Calculated values of the maximum instantaneous d-shell moment and Sommerfeld coefficient for 13 elemental crystals are summarized below. The calculations used PBEsol+DMFT as implemented in w2dynamics 1.1.5 on the bands of Quantum ESPRESSO 7.5. The calculations start from structures that had been relaxed with r2SCAN. The calculations assume a paramagnet at 600 K.

| crystal | structure | max. instantaneous moment of a d shell (μB) | Sommerfeld coefficient γ (mJ/(K²·mol of atoms)) |
|---|---|---|---|
| Mn | fcc | 2.115 | 6.240 |
| V | bcc | 1.932 | 5.606 |
| Nb | fcc | 1.757 | 3.929 |
| Mo | bcc | 1.750 | 1.521 |
| Nb | bcc | 1.745 | 3.899 |
| Ti | bcc | 1.724 | 7.035 |
| Ti | hcp | 1.679 | 2.693 |
| Co | fcc | 1.613 | 13.011 |
| Ru | fcc | 1.597 | 3.147 |
| Ru | hcp | 1.585 | 2.185 |
| Rh | P6_3/mmc | 1.329 | 3.924 |
| Ni | fcc | 1.039 | 22.542 |
| Pd | P6_3/mmc | 0.738 | 7.604 |

Within this table, the maximum instantaneous d-shell moment and the Sommerfeld coefficient show no clear relation. The maximum instantaneous d-shell moment ranges from 0.738 μB for Pd to 2.115 μB for Mn. Co and Ru (fcc) have nearly the same maximum instantaneous d-shell moment, 1.613 μB and 1.597 μB, but clearly different Sommerfeld coefficients, 13.011 mJ/(K²·mol of atoms) and 3.147 mJ/(K²·mol of atoms).